Computed longitudinal speed of sound, Debye temperature, elastic constant C12 and effective electron mass of crystals of space group I-42m

For 6 crystals of space group I-42m, the following table gives the longitudinal speed of sound, Debye temperature, elastic constant C12 and effective electron mass. These values come from calculations with LDA, carried out in SIESTA.

| crystal | longitudinal speed of sound (km/s) | elastic Debye temperature (K) | C12 (GPa) | electron mass (mₑ) |
|---|---|---|---|---|
| AlCd2AgS4 | 4.667 | 244.32 | 67.92 | 0.166 |
| CaAg2GeO4 | 4.681 | 189.14 | 109.15 | 0.220 |
| Zn2AlAgS4 | 5.330 | 316.97 | 70.30 | 0.180 |
| AlCd2AgSe4 | 3.928 | 193.37 | 59.35 | 0.088 |
| MgCu2SiS4 | 6.019 | 368.32 | 81.57 | 0.242 |
| Si7Sn | 7.190 | 503.43 | 57.00 | 0.261 |

On the whole, the longitudinal speed of sound and the effective electron mass rise together: where the longitudinal speed of sound is higher, the effective electron mass is mostly larger too, with some exceptions. Compare Zn2AlAgS4 with CaAg2GeO4: Zn2AlAgS4 has the higher longitudinal speed of sound, 5.330 km/s against 4.681 km/s, while its effective electron mass of 0.180 mₑ is smaller than the 0.220 mₑ of CaAg2GeO4.